Results for films with (010) faces, minimum direct gap, electron affinity and ionisation energy

For 12 films with (010) faces, the minimum direct gap, electron affinity and ionisation energy were computed with r2SCAN+rVV10 in VASP 6.6.1. The table shows them. The structures used here were relaxed beforehand with PBE.

| crystal | crystal structure | film | minimum direct gap (eV) | electron affinity (eV) | ionisation energy (eV) |
|---|---|---|---|---|---|
| B2AsN(010) | C2/m | 5.2 Å | 0.6 | 5.1 | 5.5 |
| Ba2PdO3(010) | Immm | 4.1 Å | 1.2 | 2.1 | 3.2 |
| AlIn3P4(010) | Cm | 8.3 Å | 1.8 | 3.9 | 5.6 |
| LiPbIO(010) | C2/m | 8.1 Å | 3.1 | 2.5 | 5.6 |
| Al4SbAsP2(010) | Cm | 8.1 Å | 1.6 | 4.2 | 5.6 |
| SnSiO4(010) | Cmmm | 6.5 Å | 2.0 | 5.9 | 7.9 |
| Ga3SbAs2(010) | Imm2 | 18.8 Å | 0.6 | 4.2 | 4.8 |
| Zn4SeS3(010) | Cm | 3.9 Å | 3.1 | 3.2 | 6.3 |
| Ga3SbP2(010) | Imm2 | 18.2 Å | 0.9 | 4.1 | 4.8 |
| LiInSe2(010) | Pna2_1 | 12.8 Å | 2.2 | 4.2 | 6.3 |
| MgSiP2(010) | Pna2_1 | 8.1 Å | 1.9 | 4.0 | 5.8 |
| AlGa2Sb2As(010) | Imm2 | 8.6 Å | 1.0 | 4.0 | 4.9 |

On the whole, the minimum direct gap is larger where the ionisation energy is higher. Compare B2AsN(010) with Ba2PdO3(010): ionisation energy 5.5 eV against 3.2 eV, minimum direct gap 0.6 eV against 1.2 eV. The ionisation energy of B2AsN(010) is higher, and still its minimum direct gap is smaller. A further exception is SnSiO4(010) compared with LiPbIO(010). SnSiO4(010) has the higher ionisation energy (7.9 eV versus 5.6 eV), while its minimum direct gap of 2.0 eV is smaller than that of LiPbIO(010), which is 3.1 eV. Of the crystals in the table, SnSiO4(010) has the highest ionisation energy, 7.9 eV, and Ba2PdO3(010) the lowest ionisation energy, 3.2 eV.